Calculated gap between filled and empty levels and defect formation energy for point defects in crystals that contain oxygen

For this table I ran CP2K 2026.2 with PBEsol on 10 point defects in crystals that contain oxygen and took their gap between filled and empty levels and defect formation energy from the output.

```
crystal,crystal structure,defect,gap between filled and empty levels (eV),defect formation energy (eV)
K2NbSbO6,Pmm2,"H interstitial, cell of 31 atoms",0.000,-0.05
AlCuO2,P6_3/mmc,"Cu-on-Al antisite, cell of 32 atoms",0.000,6.07
BaInBO3F2,P-62c,"Ba vacancy, cell of 47 atoms",0.000,11.17
HfTi3O8,Cmmm,"O vacancy (site 3 of 3), cell of 23 atoms",0.000,4.87
TiO2,Pnma,"O vacancy (3-fold site), cell of 23 atoms",0.275,0.62
BaSrMgTeO6,F-43m,"Mg interstitial, cell of 41 atoms",1.114,2.53
SiGeSn2O8,Pm,"Sn-on-Ge antisite, cell of 48 atoms",1.616,0.75
Ga3InO6,Cm,"O vacancy (site 6 of 6), cell of 29 atoms",1.803,4.24
TaNbO5,Pm,"Nb-on-Ta antisite, cell of 28 atoms",1.866,1.23
Mg5CdO6,C2/m,"O vacancy (next to 2 Cd and 4 Mg), cell of 23 atoms",2.014,4.39
```

In this table, defect formation energy does not follow gap between filled and empty levels in any consistent direction. These are neutral defects, with energies referred to the pure elements for the atoms added or removed.